**Maximum shift of a host atom and defect formation energy for a set of point defects in crystals that contain hafnium**

Values of maximum shift of a host atom and defect formation energy were computed with SevenNet-0 in SevenNet for 17 point defects in crystals that contain hafnium. They are listed below.

| crystal | crystal structure | defect | max. shift of a host atom (Å) | defect formation energy (eV) |
|---|---|---|---|---|
| HfSnO4 | Cmmm | Sn vacancy, cell of 23 atoms | 0.537 | 10.90 |
| HfGe2N4 | R3m | Hf vacancy (4-fold site), cell of 27 atoms | 0.216 | 10.78 |
| Hf3Al4C6 | R-3m | Hf vacancy (site 2 of 2), cell of 51 atoms | 0.093 | 7.88 |
| MgHfTa2O8 | C2 | O vacancy (site 2 of 4), cell of 23 atoms | 0.261 | 6.16 |
| ZrHf2TiO8 | I-42m | O vacancy (4-fold site), cell of 23 atoms | 0.155 | 5.83 |
| Hf2Ta3NbC6 | Pm | Hf vacancy (site 2 of 2), cell of 23 atoms | 0.072 | 5.12 |
| HfWN | P31m | Hf interstitial, cell of 28 atoms | 1.935 | 4.35 |
| Zr3HfO8 | Amm2 | Zr interstitial, cell of 25 atoms | 0.314 | 4.12 |
| HfTi2N3 | I4/mmm | Ti vacancy, cell of 29 atoms | 0.118 | 3.38 |
| HfCdO3 | R3c | Cd vacancy, cell of 69 atoms | 0.168 | 3.25 |
| Zr3HfNbN5 | Cm | N vacancy (next to 1 Hf and 5 Zr), cell of 29 atoms | 0.091 | 3.10 |
| HfTiO4 | P2_1 | O interstitial, cell of 25 atoms | 0.574 | 1.82 |
| ZrHfW4 | F-43m | W-on-Zr antisite, cell of 24 atoms | 0.054 | 1.36 |
| HfSiC2 | R3m | C interstitial, +2.25% biaxial strain in the (0001) plane, cell of 29 atoms | 0.561 | 1.03 |
| Hf2AlN | P6_3/mmc | N-on-Al antisite, cell of 32 atoms | 0.168 | 0.76 |
| SrLi2HfGe2 | P-62m | Ge-on-Li antisite, cell of 36 atoms | 0.131 | 0.18 |
| Hf2SnC | P6_3/mmc | N interstitial, cell of 33 atoms | 0.447 | -0.21 |

The values show no clear connection between maximum shift of a host atom and defect formation energy. The Sn vacancy in HfSnO4 has the highest defect formation energy (10.90 eV) and the N interstitial in Hf2SnC the lowest (-0.21 eV). Only neutral defects are considered, with energies given for exchange of atoms with the pure elements.